Density of states near the Fermi level, substitution energy, change in volume per atom and distance to the site's neighbours of bismuth-doped crystals

This table holds density of states near the Fermi level, substitution energy, change in volume per atom and distance to the site's neighbours of 14 bismuth-doped crystals. Each value is a rev-vdW-DF2 result from VASP.

| crystal | crystal structure | defect | DOS within 0.4 eV of the Fermi level (states/eV per atom) | substitution energy (eV) | change in volume (%) | mean distance to neighbours (Å) |
|---|---|---|---|---|---|---|
| GaGe2SbTe5 | P3m1 | Bi-doped, cell of 36 atoms | 0.337 | -0.167 | 0.7 | 3.1453 |
| ZrTiSeS3 | P3m1 | Bi-doped, cell of 24 atoms | 0.427 | 1.923 | 0.4 | 3.1057 |
| TaMoSeS3 | P3m1 | Bi-doped, cell of 24 atoms | 0.301 | 2.368 | 2.5 | 3.0484 |
| NbWMo2S8 | Pmm2 | Bi-doped, cell of 24 atoms | 0.250 | 2.331 | 4.1 | 3.0004 |
| TaWSe3S | P3m1 | Bi-doped, cell of 24 atoms | 0.352 | 2.769 | 3.1 | 2.9928 |
| TiPtTe2Se2 | P-3m1 | Bi-doped, cell of 24 atoms | 0.632 | 1.975 | 5.0 | 2.9698 |
| TaMoTe2Se2 | P3m1 | Bi-doped, cell of 24 atoms | 0.634 | 3.280 | 4.1 | 2.9504 |
| NbWMo2Se8 | P-6m2 | Bi-doped, cell of 36 atoms | 0.388 | 2.416 | 1.3 | 2.8920 |
| GeSn2Se6 | P-3m1 | Bi-doped, cell of 36 atoms | 0.374 | 0.862 | -0.3 | 2.8542 |
| Pt3TeSe5 | P3m1 | Bi-doped, cell of 36 atoms | 0.317 | 0.904 | 2.9 | 2.8463 |
| Pt5Se7S3 | P3m1 | Bi-doped, cell of 45 atoms | 0.280 | 0.492 | 0.7 | 2.7305 |
| ZrMoS4 | P-6m2 | Bi-doped, cell of 24 atoms | 0.405 | 3.713 | 5.9 | 2.7115 |
| Ti2SnS6 | P-31m | Bi-doped, cell of 27 atoms | 0.342 | 3.879 | 3.8 | 2.6974 |
| SnO | P4/nmm | Bi-doped, cell of 32 atoms | 0.094 | 1.407 | -2.0 | 2.2635 |

Mostly, the change in volume per atom is larger in crystals whose substitution energy is higher. Against the trend, Bi-doped TaWSe3S has a higher substitution energy than Bi-doped TiPtTe2Se2, 2.769 eV against 1.975 eV, and a change in volume per atom that is smaller, 3.1 % against 5.0 %. Averaged over the 3 crystals that contain tin, the change in volume per atom comes to 0.5 %. Over the others it comes to 2.8 %. 5.9 % for Bi-doped ZrMoS4 is the largest change in volume per atom listed. The smallest is -2.0 %, for Bi-doped SnO.

For these energies, the defects carry no charge and atoms are exchanged with the pure elements.